**Crystals of space group P2_1/c: volume per atom and formation energy**

The table lists the volume per atom and formation energy of 8 crystals of space group P2_1/c. The values were calculated with MACE-MPA-0 in MACE 0.3.16. The mean atomic mass depends only on the formula. The calculations do not affect it.

```
crystal   mean atomic mass (u)  volume per atom (Å³)  formation energy (eV/atom)
ZrSiO4                   30.55                  10.4                      −3.011
TaNO                     70.32                  10.9                      −2.049
Bi2O3                    93.19                  17.2                      −1.392
ZrO2                     41.07                  12.3                      −3.527
WS2                      82.65                  17.4                      −0.379
TcO2                     43.00                  10.8                      −1.573
NbSbO4                   46.44                  14.6                      −2.211
Y2ZrCdO6                 47.74                  14.2                      −3.054
```

The table shows a tendency. The higher the mean atomic mass, the larger the volume per atom, in most cases. TaNO goes against this tendency when set beside NbSbO4. Its mean atomic mass is higher (70.32 u against 46.44 u). Its volume per atom is smaller (10.9 Å³ against 14.6 Å³). Among these crystals, the volume per atom is largest for WS2 and smallest for ZrSiO4. The values are 17.4 Å³ and 10.4 Å³.